The table holds calculated net spin moment per atom and mean nearest-neighbour distance for 10 crystals that contain iron. All runs used HSE06 in the unnamed code.

| crystal | net moment per atom (μB) | mean nearest-neighbour distance (Å) |
|---|---|---|
| Fe7Co (Fm-3m) | 2.92 | 2.6147 |
| FeCo (CsCl type) | 2.50 | 2.4846 |
| Fe3As (Pm-3n) | 2.26 | 2.4287 |
| FeCo2Pb (Heusler) | 1.57 | 2.6554 |
| Fe2IrSn (F-43m) | 1.56 | 2.6775 |
| Fe2PtSn (F-43m) | 1.53 | 2.7046 |
| Fe2NiSn (F-43m) | 1.50 | 2.6103 |
| GaFeCo2 (Heusler) | 1.46 | 2.4963 |
| FeNiPt2 (P4/mmm) | 1.41 | 2.6656 |
| AlFe (CsCl type) | 0.41 | 2.4575 |

I find the largest mean nearest-neighbour distance for Fe2PtSn (2.7046 Å) and the smallest for Fe3As (2.4287 Å). There is no evident trend connecting the mean nearest-neighbour distance with the net spin moment per atom in these data. Fe7Co and Fe2NiSn share almost the same mean nearest-neighbour distance, at 2.6147 Å and 2.6103 Å, but their net spin moment per atom differs, 2.92 μB for Fe7Co and 1.50 μB for Fe2NiSn.